# Calculated Poisson's ratio and Debye temperature of crystals that contain yttrium

For 15 crystals that contain yttrium, the following table gives the Poisson's ratio and Debye temperature as calculated with LDA in CP2K.

```
crystal                   Poisson's ratio  elastic Debye temperature (K)
YAlO3 (cubic perovskite)             0.21                          827.6
YSc2N3 (Immm)                        0.20                          785.2
YSc2GaN4 (I4/mmm)                    0.24                          704.1
YAlO3 (Imma)                         0.28                          690.7
YScP2O8 (I-4m2)                      0.31                          650.8
YN (rock salt)                       0.20                          642.5
Y2InN3 (P-3m1)                       0.27                          534.3
YGaO3 (R3c)                          0.30                          512.2
Y2VAsO8 (I-4m2)                      0.34                          493.6
YInO3 (R3c)                          0.34                          431.1
YGaN2 (P3m1)                         0.37                          371.6
YSe (rock salt)                      0.32                          296.7
YBi (rock salt)                      0.26                          224.3
Y2Se3 (P-3m1)                        0.38                          199.2
YInAg2Se4 (I-4)                      0.44                          129.2
```

With 650.8 K and 642.5 K, the Debye temperature of YScP2O8 and YN is almost equal, while the Poisson's ratio is 0.31 for YScP2O8 and 0.20 for YN. Crystals with a higher Debye temperature tend to have a lower Poisson's ratio, though the relation is not strict.

The tendency does not hold for YScP2O8 and YBi. With 650.8 K against 224.3 K, YScP2O8 has the higher Debye temperature, yet its Poisson's ratio is higher: 0.31 against 0.26. Splitting the table, we find a mean Poisson's ratio of 0.38 for the 3 crystals that contain selenium and of 0.28 for the rest.